The table holds calculated volume per atom and effective electron mass for 8 crystals that contain silicon. The method was r2SCAN, and the program was VASP.

| crystal | structure | volume per atom (Å³) | electron mass (mₑ) |
|---|---|---|---|
| SnSiO4 | R-3m | 22.28 | 0.58 |
| SiO2 | Cmcm | 18.60 | 0.63 |
| ZrSiN2O | Cc | 15.38 | 2.28 |
| Si2SnO6 | C2/c | 12.16 | 0.49 |
| HfCd4SiO8 | P2/m | 12.03 | 0.24 |
| Zn2SiH2O5 | Imm2 | 11.50 | 0.42 |
| Zn2Si2GeO8 | C2/m | 10.83 | 0.37 |
| ZnCdSiGeO6 | R3 | 10.23 | 0.28 |

Crystals with a larger volume per atom mostly have a larger effective electron mass as well. Compare SnSiO4 and ZrSiN2O. The volume per atom is larger for SnSiO4, 22.28 Å³ against 15.38 Å³. Still, the effective electron mass of SnSiO4 is smaller, 0.58 mₑ against 2.28 mₑ. Of all the crystals, ZrSiN2O has the largest effective electron mass. It is 2.28 mₑ. At the other end stands HfCd4SiO8, with 0.24 mₑ.